Data brief: elastic constant C13, transverse speed of sound and Poisson's ratio of crystals that contain potassium

Calculated values of elastic constant C13, transverse speed of sound and Poisson's ratio are given for 11 crystals that contain potassium. The calculations used SevenNet-l3i5 in SevenNet.

| crystal | C13 (GPa) | transverse speed of sound (km/s) | Poisson's ratio |
|---|---|---|---|
| CsKHCl (P4mm) | 9 | 1.78 | 0.28 |
| KLaRu2O6 (P4/mmm) | 132 | 3.06 | 0.34 |
| KLaZr2O6 (P4/mmm) | 92 | 3.86 | 0.29 |
| KRu2BiO6 (P4/mmm) | 161 | 2.54 | 0.38 |
| K2TaNbS6 (P4/mmm) | 39 | 2.85 | 0.31 |
| RbKBr2 (P4/mmm) | 5 | 1.36 | 0.32 |
| K5Br4Cl (I4/mmm) | 6 | 1.70 | 0.28 |
| KLaSn2O6 (P4/mmm) | 88 | 3.64 | 0.27 |
| KLi2AsO4 (I-42m) | 32 | 3.07 | 0.26 |
| KNaTaNbO6 (R3) | 87 | 2.31 | 0.40 |
| KBrO4 (I4_1/a) | 10 | 1.67 | 0.29 |

On the whole, the elastic constant C13 rises with the transverse speed of sound. For KLaSn2O6 and KRu2BiO6 the order is different: KLaSn2O6 has the higher transverse speed of sound (3.64 km/s versus 2.54 km/s), while its elastic constant C13 (88 GPa) is lower than that of KRu2BiO6 (161 GPa).

KLi2AsO4 and KNaTaNbO6 also run against the tendency. The transverse speed of sound of KLi2AsO4 is higher (3.07 km/s versus 2.31 km/s), but its elastic constant C13 is lower than that of KNaTaNbO6 (32 GPa versus 87 GPa). Of the entries, 3 contain bromine. Their mean elastic constant C13 is 7 GPa, compared with 80 GPa for the others. Values of elastic constant C13 range from 5 GPa for RbKBr2 to 161 GPa for KRu2BiO6. Compare KLaRu2O6 and KLi2AsO4: close in transverse speed of sound (3.06 km/s, 3.07 km/s), they are well apart in elastic constant C13 (132 GPa, 32 GPa).